Using VASP at the r2SCAN level, we computed the densities of states near the Fermi level of 19 crystals that contain gold. The table collects these results. The structures used here were not relaxed with the same method: they had been relaxed with PBEsol beforehand. The mean atomic mass is included for comparison. It is taken from the formula and does not depend on the calculations.

```
crystal,structure,mean atomic mass (u),DOS within 0.2 eV of the Fermi level (states/eV per atom)
Au2Sn,P6_3/mmc,170.88,0.33
BeAuSb,P6_3mc,109.25,0.11
Au3Pt,Cu3Au type,196.50,0.43
Cs2InAuBr6,P4/mmm,105.70,0.09
Au4SiPbP4,Amm2,114.71,0.25
AuPt,R-3m,196.03,0.52
Au3Sb,P-6m2,178.17,0.34
SrMnAuAs2,I-4m2,97.87,0.24
CoNi2AuSi4,Pm,60.70,0.27
CuAu,P4/mmm,130.26,0.28
Ag3Au,P6_3/mmc,130.15,0.27
Ni2AuSn,P-6m2,108.27,0.48
AgAu2Sn,Cmcm,155.13,0.27
CuAuSn2,Pmma,124.48,0.33
In3NiAu2,P3m1,132.85,0.34
Ag2AuSb2,Aea2,131.25,0.27
Cd2Au3,P-3m1,163.15,0.29
Ta3Au,Pm-3n,184.95,1.35
InAuSeS,P4mm,105.71,0.21
```

In most cases, the crystal with the higher mean atomic mass also has the higher density of states near the Fermi level. Compare AgAu2Sn with Ni2AuSn. Although AgAu2Sn has the higher mean atomic mass of the two (155.13 u against 108.27 u), its density of states near the Fermi level of 0.27 states/eV per atom is lower than the 0.48 states/eV per atom of Ni2AuSn. The density of states near the Fermi level ranges from 0.09 states/eV per atom for Cs2InAuBr6 to 1.35 states/eV per atom for Ta3Au.